Computed Fermi velocity and density of states near the Fermi level of crystals with the rock-salt structure

We calculated the Fermi velocity and density of states near the Fermi level of 9 crystals with the rock-salt structure with LDA (VWN), using FLEUR MaX-R8.1, and collected the results in the table below. The crystal structures had been relaxed with PBEsol before these calculations. The mean atomic mass in the table was obtained directly from the formula and not from the calculations.

| crystal | mean Fermi velocity (×10⁵ m/s) | mean atomic mass (u) | DOS within 0.2 eV of the Fermi level (states/eV per atom) |
|---|---|---|---|
| SnSb | 13.5 | 120.23 | 0.451 |
| NbC | 8.2 | 52.46 | 0.362 |
| LuBi | 7.6 | 191.97 | 0.153 |
| LaSe | 6.6 | 108.94 | 0.617 |
| ScBi | 6.3 | 126.97 | 0.202 |
| NiO | 4.2 | 37.35 | 0.930 |
| FeS | 3.0 | 43.95 | 1.523 |
| AuF | 2.7 | 107.98 | 0.826 |
| AgF | 1.9 | 63.43 | 0.649 |

In general, a higher Fermi velocity went together with a lower density of states near the Fermi level, although not in every case. One deviation concerned SnSb and LuBi. Although SnSb had the higher Fermi velocity, with 13.5 ×10⁵ m/s against 7.6 ×10⁵ m/s, its density of states near the Fermi level (0.451 states/eV per atom) was higher than that of LuBi (0.153 states/eV per atom). The highest Fermi velocity in the table was found for SnSb, at 13.5 ×10⁵ m/s, and the lowest for AgF, at 1.9 ×10⁵ m/s.